# Computed density, elastic constant C33, elastic constant C11 and elastic constant C12 for a set of crystals of space group P4/mmm that contain iron

The following table reports calculated density, elastic constant C33, elastic constant C11 and elastic constant C12 for 18 crystals of space group P4/mmm that contain iron. The calculations were made with SevenNet-0, and SevenNet was used throughout.

| crystal | density (g/cm³) | C33 (GPa) | C11 (GPa) | C12 (GPa) |
|---|---|---|---|---|
| Ca2FeSbO6 | 4.7 | 267 | 316.03 | 88.96 |
| LaAl2FeO6 | 5.5 | 319 | 328.62 | 182.81 |
| Al2FeRu | 6.8 | 220 | 185.02 | 116.25 |
| ZnAlFe2Co4 | 7.8 | 209 | 316.17 | 96.13 |
| CrGa2Fe | 8.0 | 139 | 199.33 | 60.71 |
| Mn2FeSnC | 8.3 | 345 | 287.65 | 137.79 |
| Mn2FeCo | 8.3 | 134 | 102.64 | 79.26 |
| Nb2CrFe | 8.5 | 334 | 345.56 | 159.98 |
| Mn2FeNi9 | 8.6 | 230 | 230.93 | 146.00 |
| MnFeNi6 | 8.6 | 221 | 222.75 | 145.08 |
| Fe2NiRu | 9.0 | 202 | 185.24 | 213.20 |
| Mn2FePd9 | 10.3 | 126 | 131.66 | 95.60 |
| FeNi6Pt | 10.8 | 240 | 254.67 | 193.07 |
| Mn2FePt | 11.5 | 224 | 105.74 | 76.98 |
| Fe2PtRu | 12.4 | 311 | 282.62 | 310.29 |
| FeNiPt2 | 15.4 | 209 | 258.69 | 167.02 |
| FeHgPt2 | 16.6 | 121 | 204.67 | 139.27 |
| Mn2FePt9 | 17.7 | 278 | 268.46 | 199.31 |

The values of elastic constant C11 lie between 102.64 GPa, found for Mn2FeCo, and 345.56 GPa, found for Nb2CrFe. Taken as a whole, the table shows a higher elastic constant C33 for crystals whose elastic constant C11 is higher. An exception is found in ZnAlFe2Co4 and FeNi6Pt. The elastic constant C11 of ZnAlFe2Co4 is higher (316.17 GPa against 254.67 GPa), but its elastic constant C33, at 209 GPa, is lower than that of FeNi6Pt, at 240 GPa. A further exception is found in FeHgPt2 and Mn2FePt: FeHgPt2 has the higher elastic constant C11 (204.67 GPa against 105.74 GPa), yet its elastic constant C33 (121 GPa) is lower than that of Mn2FePt (224 GPa). Averaged over the 7 crystals that contain manganese, the elastic constant C11 amounts to 192.83 GPa. For the others, the average is 261.51 GPa. Replacing one element by the next heavier member of its group does not alter the elastic constant C11 in a consistent direction, as Mn2FeNi9 230.93 GPa, Mn2FePd9 131.66 GPa, Mn2FePt9 268.46 GPa shows.